Formation energy and band gap in a set of crystals of space group P2/m that contain oxygen

Below you'll find formation energy and band gap of 8 crystals of space group P2/m that contain oxygen, as calculated with PBE in GPAW. Mean atomic mass in the table comes from the formula, not from the calculations.

| crystal | formation energy (eV/atom) | mean atomic mass (u) | band gap (eV) |
|---|---|---|---|
| Hf3GeO8 | −2.919 | 61.34 | 2.383 |
| HfV3O8 | −2.511 | 38.28 | 0.000 |
| Sc4S3O3 | −2.416 | 32.40 | 0.219 |
| HfSi2GeO8 | −2.412 | 36.27 | 1.927 |
| NbV3O8 | −2.398 | 31.14 | 0.000 |
| Mg8ZnCdO10 | −2.348 | 26.61 | 2.720 |
| HfCu4SnO8 | −1.204 | 48.53 | 0.000 |
| Cu7AgO4 | −0.341 | 51.39 | 0.471 |

For Hf3GeO8 the formation energy is −2.919 eV/atom, the lowest in the set, whereas Cu7AgO4 reaches −0.341 eV/atom, the highest. In this table, mean atomic mass and formation energy don't appear to be related in any clear way.